We calculated the mean nearest-neighbour distance and surface energy of 13 films with (100) faces. The method was PET-OMAD-S. The program was UPET. The results are collected in the table below.

```
crystal        crystal structure    film  mean nearest-neighbour distance (Å)  surface energy (J/m²)
WMo2(100)                   Fmmm   4.7 Å                                 2.61                   3.83
Hf2Ta3(100)                 C2/m  20.7 Å                                 2.80                   1.88
Ta2NbC3(100)                C2/m  20.0 Å                                 2.18                   1.58
BaIF(100)                 P4/nmm   6.9 Å                                 2.87                   0.35
ZrTiO4(100)                 Pmma   7.8 Å                                 1.92                   0.79
Al2Ga(100)                  C2/m  21.0 Å                                 2.83                   0.71
YAlGe(100)                  Cmcm   6.1 Å                                 2.76                   1.28
HfNb2C3(100)                C2/m   9.6 Å                                 2.16                   3.40
Si5Ge2C3(100)                 C2   7.6 Å                                 1.97                   1.70
Ta8W(100)                 I4/mmm  19.6 Å                                 2.76                   2.70
TaWMo(100)                  Fmm2   6.4 Å                                 2.59                   3.66
Zn2HgSe3(100)               Imm2   4.1 Å                                 2.40                   0.26
WMoN2(100)                  Imm2   8.6 Å                                 2.10                   1.97
```

Sorting the crystals by mean nearest-neighbour distance does not sort them by surface energy. No clear link between the two appears here. The mean nearest-neighbour distance hardly differs between Ta2NbC3(100) (2.18 Å) and HfNb2C3(100) (2.16 Å). The surface energy differs clearly: 1.58 J/m² for Ta2NbC3(100), 3.40 J/m² for HfNb2C3(100). Take the 4 crystals that contain tungsten. Their surface energy averages 3.04 J/m². The other crystals average 1.33 J/m².